Minimum direct gap, effective electron mass and mean nearest-neighbour distance of crystals that contain aluminium

Calculated with PBEsol in VASP: minimum direct gap, effective electron mass and mean nearest-neighbour distance of 15 crystals that contain aluminium.

```
crystal      structure  minimum direct gap (eV)  electron mass (mₑ)  mean nearest-neighbour distance (Å)
ScAl2N3         Cmc2_1                      2.8                0.84                                 1.92
AlGaSbN3            Cc                      1.8                0.60                                 1.90
Al2GaB3N6         P3m1                      3.6                0.58                                 1.66
La2ScAlO6        Fm-3m                      3.2                0.57                                 2.06
ScAl2InN4        I-4m2                      2.0                0.49                                 2.03
Sc5AlN6             Cm                      1.5                0.41                                 2.07
YbYAl2O6         P-3m1                      4.0                0.39                                 1.93
MnAl2O4         spinel                      2.3                0.37                                 1.94
YScAl4N6            Pm                      1.2                0.32                                 2.09
Al3In2B3N8          Pm                      1.9                0.32                                 1.73
BaAlGeH           P3m1                      1.2                0.26                                 2.15
Mg3Zn3Al4N8         C2                      2.1                0.22                                 1.94
Al6GaSb7         I-4m2                      0.9                0.14                                 2.67
Al3Ga2As4P        Imm2                      1.2                0.13                                 2.43
AlInHgTe4          I-4                      1.0                0.10                                 2.69
```

Of all entries, YbYAl2O6 shows the largest minimum direct gap (4.0 eV) and Al6GaSb7 the smallest (0.9 eV). Sorting by minimum direct gap brings out an inverse trend. A larger minimum direct gap generally means a smaller mean nearest-neighbour distance. Against the trend, La2ScAlO6 has a larger minimum direct gap than AlGaSbN3, 3.2 eV against 1.8 eV, and a mean nearest-neighbour distance that is larger, 2.06 Å against 1.90 Å. Split the table into the 3 crystals that contain oxygen and the rest. The mean minimum direct gap is 3.2 eV in the first group and 1.8 eV in the second. Not all of these crystals need be possible to make, and such calculations do not settle it. Some exist only on paper.